## Calculated surface energy and mean nearest-neighbour distance of films that contain nitrogen

This table collects calculated surface energy and mean nearest-neighbour distance for 8 films that contain nitrogen. All values come from PET-MAD-S 1.6 calculations carried out in UPET 0.3.1.

```
crystal	crystal structure	film	surface energy (J/m²)	mean nearest-neighbour distance (Å)
Ca2N(11-20)	R-3m	7.2 Å	0.871	2.22
NbMoN2(11-20)	P3m1	7.3 Å	2.723	2.10
Hf2TiN3(110)	I4/mmm	4.5 Å	1.537	2.16
Zr2TiNbN4(010)	C2/m	6.3 Å	2.667	2.08
Sc2TaNbN4(11-20)	P-6m2	7.7 Å	3.105	2.10
Zr2Hf2N3(11-20)	R3m	6.4 Å	2.452	2.13
HfMoN2(11-20)	P-6m2	5.4 Å	1.210	2.11
In2PN(11-20)	P3m1	3.8 Å	0.482	2.15
```

On the whole, the mean nearest-neighbour distance is smaller where the surface energy is higher. One exception is Sc2TaNbN4(11-20): its surface energy of 3.105 J/m² is higher than the 2.667 J/m² of Zr2TiNbN4(010), but its mean nearest-neighbour distance, 2.10 Å, is larger than that of Zr2TiNbN4(010), 2.08 Å. Of the crystals listed, Sc2TaNbN4(11-20) has the highest surface energy, at 3.105 J/m², and In2PN(11-20) the lowest, at 0.482 J/m². A mean surface energy of 2.832 J/m² is found for the 3 crystals that contain niobium, and one of 1.310 J/m² for the remainder.